Calculated values, revPBE+D3(BJ) in VASP: volume per atom and density for 13 crystals of two elements, one row per crystal. The mean atomic mass is not a result of the calculations. It follows from the formula.

| crystal | structure | volume per atom (Å³) | mean atomic mass (u) | density (g/cm³) |
|---|---|---|---|---|
| HgTe | rock salt | 27.1 | 164.09 | 10.07 |
| Nb3Sn | Pm-3n | 17.8 | 99.36 | 9.27 |
| NbTe | WC type | 20.4 | 110.25 | 8.99 |
| PbS | WC type | 26.0 | 119.63 | 7.65 |
| GaN | rock salt | 9.4 | 41.87 | 7.36 |
| MnAs | NiAs type | 14.9 | 64.93 | 7.22 |
| NiO | rock salt | 9.2 | 37.35 | 6.71 |
| CoO | rock salt | 9.3 | 37.47 | 6.65 |
| CdS | zinc blende | 25.0 | 72.23 | 4.81 |
| La2O3 | P-62m | 22.7 | 65.16 | 4.76 |
| BP | wurtzite | 11.2 | 20.89 | 3.08 |
| RbCl | rock salt | 37.1 | 60.46 | 2.71 |
| BN | R3m | 8.4 | 12.41 | 2.44 |

As a rough rule, a higher density comes with a higher mean atomic mass in these crystals. I note GaN as an exception. Against CdS, it has the higher density (7.36 g/cm³ against 4.81 g/cm³), while its mean atomic mass is lower (41.87 u against 72.23 u). The lower density of CdS comes from the space its atoms take. The volume per atom is 25.0 Å³ for CdS and 9.4 Å³ for GaN, which more than offsets the heavier atoms of CdS. There is one more case of this kind. Although the density of NiO (6.71 g/cm³) is higher than that of La2O3 (4.76 g/cm³), the mean atomic mass of NiO is lower, 37.35 u compared with 65.16 u for La2O3. Although the atoms of La2O3 are heavier than those of NiO, it comes out less dense, because each atom occupies 22.7 Å³ while in NiO it is 9.2 Å³. HgTe has the highest density in the table (10.07 g/cm³), and BN has the lowest density (2.44 g/cm³).